## Calculated surface energy and ionisation energy for films with (100) faces

Below are 12 films with (100) faces. For each, the table gives surface energy and ionisation energy, calculated with PBEsol in Quantum ESPRESSO.

| crystal | crystal structure | film | surface energy (J/m²) | ionisation energy (eV) |
|---|---|---|---|---|
| Y2Sc3N5(100) | C2/m | 19.0 Å | 2.85 | 3.1 |
| GeSnO4(100) | Pmn2_1 | 7.7 Å | 1.88 | 6.7 |
| InAlN2(100) | Pmn2_1 | 6.6 Å | 1.63 | 5.6 |
| LiGaO2(100) | Pna2_1 | 10.8 Å | 1.37 | 5.7 |
| Sr2TiSnO6(100) | I4/m | 8.4 Å | 1.14 | 6.3 |
| Al5As3P2(100) | I-4m2 | 5.9 Å | 0.93 | 5.4 |
| Al5As4P(100) | I-4m2 | 8.0 Å | 0.83 | 5.4 |
| LiMgAs(100) | P4/nmm | 7.9 Å | 0.83 | 3.5 |
| Be4CdSe5(100) | I-4m2 | 5.6 Å | 0.56 | 5.1 |
| LiZnPS4(100) | I-4 | 14.3 Å | 0.31 | 6.3 |
| Pb4TeSe2S(100) | I4/mmm | 12.3 Å | 0.21 | 4.3 |
| CsScF4(100) | I-4m2 | 8.1 Å | -0.05 | 8.1 |

Compare the two ends. CsScF4(100) shows the highest ionisation energy, 8.1 eV. Y2Sc3N5(100) shows the lowest ionisation energy, 3.1 eV. No clear link between ionisation energy and surface energy appears here.